Calculated values of transverse speed of sound and volume per atom follow for 12 crystals that contain indium. Method: PET-OMat-S+D3(BJ). Program: UPET.

```
crystal      structure  transverse speed of sound (km/s)  volume per atom (Å³)
Sc6GaIn2N9       P-31m                              4.59                 11.38
YScInN3           Cmmm                              4.22                 12.87
InBN2            P-4m2                              4.14                 10.01
ScInN2              C2                              4.13                 11.99
YSc2In3N6           Cm                              3.98                 12.52
In2BN3          Cmc2_1                              3.68                 11.44
In3BN4          Cmc2_1                              3.22                 12.42
Al2InAs2N        I-4m2                              2.67                 19.03
In2AsP          Pmn2_1                              2.34                 27.02
In2AsP              Cm                              2.33                 27.02
AlIn3SbAsP2         Pm                              2.31                 26.99
In2IBr            C2/m                              1.22                 33.69
```

Crystals with a larger volume per atom mostly have a lower transverse speed of sound. YScInN3 and In2BN3 do not fit. With 12.87 Å³ against 11.44 Å³, YScInN3 has the larger volume per atom. Its transverse speed of sound, 4.22 km/s, is nonetheless higher than that of In2BN3, 3.68 km/s. The transverse speed of sound of Sc6GaIn2N9 is the highest in the set (4.59 km/s). The transverse speed of sound of In2IBr is the lowest (1.22 km/s). The 8 crystals that contain nitrogen have a mean transverse speed of sound of 3.83 km/s. The others average 2.05 km/s.